Using UPET 0.3.1, I obtained the density and mean nearest-neighbour distance of 16 crystals of space group P-43m at the PET-OMAD-S+D3(BJ) level. These calculated values are listed in the table. I obtained the mean atomic mass from the chemical formula alone, not from the calculations.

```json
[
  {"crystal": "Cd4Te3S", "density (g/cm³)": 5.9, "mean atomic mass (u)": 108.1, "mean nearest-neighbour distance (Å)": 2.6228},
  {"crystal": "In4Sb3As", "density (g/cm³)": 5.9, "mean atomic mass (u)": 112.4, "mean nearest-neighbour distance (Å)": 2.6953},
  {"crystal": "B4Sb3P", "density (g/cm³)": 5.9, "mean atomic mass (u)": 54.9, "mean nearest-neighbour distance (Å)": 2.0801},
  {"crystal": "AlB3Sb4", "density (g/cm³)": 5.7, "mean atomic mass (u)": 68.3, "mean nearest-neighbour distance (Å)": 2.3283},
  {"crystal": "Cd4Se3S", "density (g/cm³)": 5.6, "mean atomic mass (u)": 89.8, "mean nearest-neighbour distance (Å)": 2.5463},
  {"crystal": "Ga3InAs4", "density (g/cm³)": 5.6, "mean atomic mass (u)": 78.0, "mean nearest-neighbour distance (Å)": 2.4590},
  {"crystal": "Cu4SO", "density (g/cm³)": 5.5, "mean atomic mass (u)": 50.4, "mean nearest-neighbour distance (Å)": 1.8619},
  {"crystal": "Cd4TeS3", "density (g/cm³)": 5.4, "mean atomic mass (u)": 84.2, "mean nearest-neighbour distance (Å)": 2.5452},
  {"crystal": "SnC7", "density (g/cm³)": 5.4, "mean atomic mass (u)": 25.3, "mean nearest-neighbour distance (Å)": 1.6969},
  {"crystal": "Cd4SeS3", "density (g/cm³)": 5.2, "mean atomic mass (u)": 78.1, "mean nearest-neighbour distance (Å)": 2.5156},
  {"crystal": "B4As3N", "density (g/cm³)": 5.2, "mean atomic mass (u)": 35.3, "mean nearest-neighbour distance (Å)": 1.8186},
  {"crystal": "AlB3As4", "density (g/cm³)": 4.8, "mean atomic mass (u)": 44.9, "mean nearest-neighbour distance (Å)": 2.1392},
  {"crystal": "Al4Sb3As", "density (g/cm³)": 4.3, "mean atomic mass (u)": 68.5, "mean nearest-neighbour distance (Å)": 2.5348},
  {"crystal": "SiC7", "density (g/cm³)": 3.5, "mean atomic mass (u)": 14.0, "mean nearest-neighbour distance (Å)": 1.6187},
  {"crystal": "AlB3P4", "density (g/cm³)": 2.8, "mean atomic mass (u)": 22.9, "mean nearest-neighbour distance (Å)": 2.0342},
  {"crystal": "Al4AsP3", "density (g/cm³)": 2.8, "mean atomic mass (u)": 34.5, "mean nearest-neighbour distance (Å)": 2.3635}
]
```

Crystals with a higher mean atomic mass tend to have a larger mean nearest-neighbour distance as well, although the trend is not strict. An exception is B4Sb3P: its mean atomic mass of 54.9 u is higher than that of Al4AsP3 (34.5 u), but its mean nearest-neighbour distance is smaller, 2.0801 Å compared with 2.3635 Å.

In the series AlB3P4 2.0342 Å, AlB3As4 2.1392 Å, AlB3Sb4 2.3283 Å, where only one element changes down a group, the mean nearest-neighbour distance rises at every step. I find the largest mean nearest-neighbour distance for In4Sb3As (2.6953 Å) and the smallest mean nearest-neighbour distance for SiC7 (1.6187 Å).